Below are 10 films that contain lead. We calculated their work function and density of states near the Fermi level with PBEsol, using VASP.

\begin{tabular}{lrrrr}
\hline
crystal & crystal structure & film & work function (eV) & DOS within 0.2 eV of the Fermi level (states/eV per atom) \\
\hline
Ge3Sn2Pb3(0001) & – & 11 Å, Ge at the surface & 4.457 & 0.5 \\
Ge2Pb3(0001) & – & 15 Å, Ge at the surface & 4.391 & 0.5 \\
CdPtPb(110) & half-Heusler & 6.9 Å & 4.328 & 0.5 \\
InPb4Te5(110) & I4/mmm & 9.6 Å & 4.300 & 0.2 \\
Y2CdAuPb2(110) & – & 10 Å, Cd at the surface & 4.199 & 0.7 \\
Sn3Pb2Sb5(100) & – & 15 Å, Pb at the surface & 4.089 & 0.4 \\
InPb(010) & C2/m & 6.9 Å & 3.903 & 0.6 \\
MgPb2(11-20) & P-6m2 & 5.2 Å & 3.782 & 0.4 \\
Lu2Pd2Pb(100) & P4/mbm & 3.8 Å & 3.674 & 0.6 \\
SrVPbO4(001) & – & 13 Å, Pb at the surface & 2.814 & 0.4 \\
\hline
\end{tabular}

Of all crystals in the table, Ge3Sn2Pb3(0001) has the largest work function (4.457 eV). SrVPbO4(001) has the smallest work function (2.814 eV). Density of states near the Fermi level and work function seem unrelated in this set of crystals. Neither follows the other in a clear way.